The mean nearest-neighbour distance and formation energy of crystals of 5 elements

For this report, the mean nearest-neighbour distance and formation energy of 12 crystals of 5 elements were calculated with SevenNet-0 using SevenNet, and the results are collected in the following table.

| crystal | mean nearest-neighbour distance (Å) | formation energy (eV/atom) |
|---|---|---|
| BaSrDyTaO6 (F-43m) | 2.2268 | -3.19 |
| BaSrHfNbO6 (Pmmm) | 2.2380 | -3.07 |
| SrZrHfPbO6 (F-43m) | 2.2513 | -2.91 |
| BaSrHfSnO6 (Pmmm) | 2.2485 | -2.83 |
| BaSrDySbO6 (F-43m) | 2.2250 | -2.71 |
| Ba2Sr2RhIrO8 (Amm2) | 2.1866 | -1.95 |
| BaYCuAgO5 (P4mm) | 2.1652 | -1.73 |
| CsRbSnBrCl5 (Imm2) | 2.7841 | -1.56 |
| Ba3Ca3InBiO2 (P-4m2) | 2.7822 | -1.49 |
| ZrTa2Nb2MoN6 (P-6) | 2.0896 | -0.86 |
| YSc3In2B3N9 (P31m) | 1.8391 | -0.80 |
| Ag2HgSiTe3O (Cm) | 2.2889 | -0.38 |

The two ends of the range of mean nearest-neighbour distance are CsRbSnBrCl5, with the largest mean nearest-neighbour distance of 2.7841 Å, and YSc3In2B3N9, with the smallest mean nearest-neighbour distance of 1.8391 Å. There is no clear link between the mean nearest-neighbour distance and the formation energy in the data collected here. In terms of mean nearest-neighbour distance, SrZrHfPbO6 and Ag2HgSiTe3O are almost the same (2.2513 Å against 2.2889 Å), whereas their formation energy is clearly different (-2.91 eV/atom against -0.38 eV/atom).